**Results for crystals that contain phosphorus, effective hole mass, elastic constant C11 and Poisson's ratio**

The table below lists effective hole mass, elastic constant C11 and Poisson's ratio for 7 crystals that contain phosphorus, all calculated with PBE+D3 in CP2K.

| crystal | hole mass (mₑ) | C11 (GPa) | Poisson's ratio |
|---|---|---|---|
| AlIn2AsP2 (P3m1) | 0.1 | 114 | 0.285 |
| AlGa2As2P (I-4m2) | 0.2 | 138 | 0.242 |
| GaP (zinc blende) | 0.2 | 125 | 0.235 |
| Al3SbAsP (P3m1) | 0.2 | 122 | 0.256 |
| GaBP2 (R3m) | 0.3 | 207 | 0.196 |
| Al3As2P (P3m1) | 0.3 | 140 | 0.256 |
| Al2AsP (R3m) | 0.3 | 145 | 0.257 |

Mostly, the crystals with a higher elastic constant C11 also show a larger effective hole mass.